For 8 films that contain fluorine I calculated the electron affinity, surface energy and minimum direct gap with HSE06, running the calculations in the unnamed code. The results are in the table that follows.

```json
[
  {"crystal": "BaMgF4(010)", "crystal structure": "Cmc2_1", "film": "14.6 Å", "electron affinity (eV)": 0.872, "surface energy (J/m²)": 0.315, "minimum direct gap (eV)": 8.575},
  {"crystal": "Ca2SF2(11-20)", "crystal structure": "P-3m1", "film": "9.7 Å", "electron affinity (eV)": 1.290, "surface energy (J/m²)": 0.726, "minimum direct gap (eV)": 3.941},
  {"crystal": "Sr2NF(001)", "crystal structure": "Fd-3m", "film": "13.2 Å", "electron affinity (eV)": 1.239, "surface energy (J/m²)": 0.491, "minimum direct gap (eV)": 1.698},
  {"crystal": "BaAgSeF(100)", "crystal structure": "P4/nmm", "film": "4.3 Å", "electron affinity (eV)": 2.675, "surface energy (J/m²)": 0.499, "minimum direct gap (eV)": 2.088},
  {"crystal": "SrGeF6(110)", "crystal structure": "Fm-3m", "film": "14.9 Å", "electron affinity (eV)": 2.522, "surface energy (J/m²)": 0.552, "minimum direct gap (eV)": 6.987},
  {"crystal": "La2SeNF(110)", "crystal structure": "C2/m", "film": "11.4 Å", "electron affinity (eV)": 2.135, "surface energy (J/m²)": 0.825, "minimum direct gap (eV)": 3.077},
  {"crystal": "BaNiF6(11-20)", "crystal structure": "R-3m", "film": "11.0 Å", "electron affinity (eV)": 6.589, "surface energy (J/m²)": 0.221, "minimum direct gap (eV)": 3.866},
  {"crystal": "CaF2(311)", "crystal structure": "fluorite", "film": "16.3 Å", "electron affinity (eV)": 1.202, "surface energy (J/m²)": 0.970, "minimum direct gap (eV)": 7.629}
]
```

I find the highest surface energy for CaF2(311), 0.970 J/m², and the lowest for BaNiF6(11-20), 0.221 J/m². In this table I see no clear relation between the electron affinity and the surface energy. The mean surface energy is 0.345 J/m² for the 3 crystals that contain barium and 0.713 J/m² for all other crystals here.